# Computed density and lattice parameter a of some crystals of space group P3m1 that contain sulfur

Here we compare 10 crystals of space group P3m1 that contain sulfur by their density and lattice parameter a. The values are not measured but calculated, with rev-vdW-DF2 in CP2K 2026.2. The mean atomic mass is not a result of the calculations. It follows directly from the chemical formula.

```
crystal     density (g/cm³)  a (Å)  mean atomic mass (u)
Hf2TeSe2S               7.3  3.755                112.43
Re2Se3S                 9.2  3.211                106.90
Ta2Se3S                 8.1  3.452                105.15
HfReSe2S2               7.7  3.449                 97.79
HfWSe2S2                7.6  3.411                 97.40
ReSnSe2S2               6.7  3.523                 87.83
SnSeS                   5.1  3.833                 76.58
GeSn2Se3S3              5.0  3.748                 71.46
GeSeS                   4.7  3.562                 61.22
SiSeS                   3.9  3.410                 46.37
```

- As a rule, though not always, the crystals whose mean atomic mass is higher are also those whose density is higher.
- Not every pair fits, however. For Hf2TeSe2S and Ta2Se3S the mean atomic mass is 112.43 u and 105.15 u, and the density is 7.3 g/cm³ and 8.1 g/cm³, so the higher mean atomic mass here goes with the lower density.
- Density is the mean atomic mass divided by the volume per atom. For Hf2TeSe2S the mean atomic mass is larger than for Ta2Se3S, but the volume per atom is 25.411 Å³ against 21.488 Å³, and this extra room is why Hf2TeSe2S ends up less dense.
- The density ranges from 3.9 g/cm³ for SiSeS to 9.2 g/cm³ for Re2Se3S.
- Along SiSeS 3.9 g/cm³, GeSeS 4.7 g/cm³, SnSeS 5.1 g/cm³, where one element moves down its group while the rest stay the same, the density increases step by step.